### Gallium-doped crystals compared by change in volume per atom, distance to the site's neighbours, density of states near the Fermi level and substitution energy

Each of the 7 gallium-doped crystals in the table has its change in volume per atom, distance to the site's neighbours, density of states near the Fermi level and substitution energy listed, as calculated with PBE in Quantum ESPRESSO.

```
crystal,crystal structure,defect,change in volume (%),mean distance to neighbours (Å),DOS within 0.4 eV of the Fermi level (states/eV per atom),substitution energy (eV)
Sc3TiN4,Pm-3m,"Ga-doped, cell of 32 atoms",0.56,2.26,0.18,4.2
Zr2Au,I4/mmm,"Ga-doped, cell of 27 atoms",-0.12,3.08,0.74,0.5
ZnAl6,R-3m,"Ga-doped, cell of 28 atoms",0.27,2.85,0.36,0.1
Al2Pt,antifluorite,"Ga-doped, cell of 24 atoms",0.11,2.60,0.39,0.4
FeNiB2,Amm2,"Ga-doped, cell of 24 atoms",2.49,2.31,0.46,2.6
AlRh,CsCl type,"Ga-doped, cell of 32 atoms",1.08,2.66,0.37,3.0
SiGeSn2,R3m,"Ga-doped, cell of 28 atoms",-2.18,2.57,0.20,-0.4
```

For the substitution energy, the two ends of the table are Ga-doped SiGeSn2 at -0.4 eV and Ga-doped Sc3TiN4 at 4.2 eV. The substitution energy and the change in volume per atom tend to rise together: a higher substitution energy usually comes with a larger change in volume per atom. Ga-doped Sc3TiN4 and Ga-doped FeNiB2 go against this. The substitution energy is 4.2 eV for Ga-doped Sc3TiN4 and 2.6 eV for Ga-doped FeNiB2, while the change in volume per atom is 0.56 % for Ga-doped Sc3TiN4 and 2.49 % for Ga-doped FeNiB2, so Ga-doped Sc3TiN4 has the smaller change in volume per atom despite its higher substitution energy. The defects are neutral, and their energies refer to atoms exchanged with the pure elements.